Density of states near the Fermi level and mean nearest-neighbour distance for films with (111) faces

Listed below are 12 films with (111) faces with their density of states near the Fermi level and mean nearest-neighbour distance, all calculated with LDA in CP2K.

| crystal | crystal structure | film | DOS within 0.2 eV of the Fermi level (states/eV per atom) | mean nearest-neighbour distance (Å) |
|---|---|---|---|---|
| Ni3Sb2As4(111) | – | 10 Å, Sb at the surface | 0.603 | 2.48 |
| Ni3Bi2As4(111) | – | 10 Å, Bi at the surface | 0.638 | 2.48 |
| V2Cr7(111) | – | 7 Å, V at the surface | 1.026 | 2.29 |
| Te(111) | Pm-3m | 3.6 Å | 0.794 | 2.82 |
| Sc(111) | – | 8 Å, Sc at the surface | 2.353 | 3.08 |
| NiAs2(111) | – | 10 Å, As at the surface | 0.390 | 2.45 |
| Sn(111) | – | 8 Å, Sn at the surface | 0.465 | 3.12 |
| ScZr2(111) | – | 8 Å, Zr at the surface | 2.162 | 3.06 |
| Cr(111) | – | 7 Å, Cr at the surface | 0.880 | 2.24 |
| Ni3As4P2(111) | – | 10 Å, P at the surface | 0.347 | 2.44 |
| Ge2Sn(111) | – | 8 Å, Ge at the surface | 0.366 | 2.94 |
| Ni3Ge(111) | Cu3Au type | 4.1 Å | 1.419 | 2.41 |

Here, mean nearest-neighbour distance and density of states near the Fermi level show no consistent connection. At 3.12 Å, the mean nearest-neighbour distance of Sn(111) is the largest listed. Cr(111) sits at the other end with 2.24 Å. Similar mean nearest-neighbour distance need not mean similar density of states near the Fermi level: Ni3As4P2(111) (2.44 Å, 0.347 states/eV per atom) and Ni3Ge(111) (2.41 Å, 1.419 states/eV per atom) show this.